## Volume per atom, shear modulus and Debye temperature for crystals of two elements: calculated values

Listed below are 14 crystals of two elements with their volume per atom, shear modulus and Debye temperature. All values were calculated with PBEsol in VASP 6.6.1.

| crystal | structure | volume per atom (Å³) | shear modulus (GPa) | elastic Debye temperature (K) |
|---|---|---|---|---|
| LaHg3 | Cu3Au type | 25.5 | 17 | 134.5 |
| HgTe | P3_221 | 29.9 | 15 | 137.2 |
| BiSb7 | R3m | 30.7 | 25 | 197.2 |
| Cd3Pd2 | P-3m1 | 19.2 | 24 | 201.3 |
| Ag2F | CdI2 type | 14.3 | 23 | 222.8 |
| CoAg3 | Cu3Au type | 15.3 | 36 | 251.9 |
| TaPd3 | Cu3Au type | 15.0 | 59 | 281.0 |
| SrCu5 | P6/mmm | 15.4 | 36 | 299.8 |
| AlPt | Pnma | 15.1 | 61 | 301.7 |
| ZnSe | rock salt | 18.4 | 39 | 306.0 |
| NbCu | P4/mmm | 14.6 | 58 | 350.8 |
| HfIr2 | cubic Laves | 16.3 | 141 | 355.6 |
| VIr | P4/mmm | 13.5 | 134 | 418.4 |
| CoNi | P4/mmm | 10.4 | 120 | 543.8 |

The volume per atom ranges from 10.4 Å³ for CoNi to 30.7 Å³ for BiSb7. Where the volume per atom is larger, the Debye temperature is mostly lower. An exception is seen with HfIr2 and Ag2F: HfIr2 has the larger volume per atom (16.3 Å³ against 14.3 Å³), yet its Debye temperature (355.6 K) is higher than that of Ag2F (222.8 K).